## Debye temperature, refractive index and minimum optical phonon frequency for crystals of space group I-4

For 17 crystals of space group I-4, I calculated the Debye temperature, refractive index and minimum optical phonon frequency with PBEsol, using VASP 6.6.1. The values are collected below.

<table>
<tr><th>crystal</th><th>elastic Debye temperature (K)</th><th>long-wavelength refractive index</th><th>min. optical phonon at Γ (cm⁻¹)</th></tr>
<tr><td>MgCdSi2P4</td><td>410</td><td>3.149</td><td>83</td></tr>
<tr><td>Si4SnC5</td><td>894</td><td>2.791</td><td>224</td></tr>
<tr><td>HgAl2Se4</td><td>219</td><td>2.733</td><td>50</td></tr>
<tr><td>YAl2InN4</td><td>484</td><td>2.499</td><td>163</td></tr>
<tr><td>ZrSnS4</td><td>144</td><td>2.477</td><td>59</td></tr>
<tr><td>InPS4</td><td>229</td><td>2.438</td><td>81</td></tr>
<tr><td>ScAl2GaN4</td><td>647</td><td>2.388</td><td>227</td></tr>
<tr><td>SiGe5N8</td><td>663</td><td>2.352</td><td>154</td></tr>
<tr><td>Mg5Te4Se</td><td>192</td><td>2.340</td><td>58</td></tr>
<tr><td>LiBePS4</td><td>374</td><td>2.289</td><td>110</td></tr>
<tr><td>Zn2AlPN4</td><td>718</td><td>2.282</td><td>175</td></tr>
<tr><td>MgAl2GeN4</td><td>760</td><td>2.215</td><td>268</td></tr>
<tr><td>BSbO4</td><td>313</td><td>1.876</td><td>169</td></tr>
<tr><td>SiGeO4</td><td>368</td><td>1.579</td><td>146</td></tr>
<tr><td>GaPO4</td><td>329</td><td>1.569</td><td>127</td></tr>
<tr><td>ZnSO4</td><td>259</td><td>1.553</td><td>100</td></tr>
<tr><td>AlPO4</td><td>408</td><td>1.467</td><td>113</td></tr>
</table>

Of the crystals listed, MgAl2GeN4 has the highest minimum optical phonon frequency, at 268 cm⁻¹, while HgAl2Se4 has the lowest, at 50 cm⁻¹. As a rule, though not without exceptions, a higher Debye temperature goes together with a higher minimum optical phonon frequency in this table. One departure from the trend: MgCdSi2P4 has a higher Debye temperature than BSbO4 (410 K versus 313 K), while its minimum optical phonon frequency is lower (83 cm⁻¹ versus 169 cm⁻¹).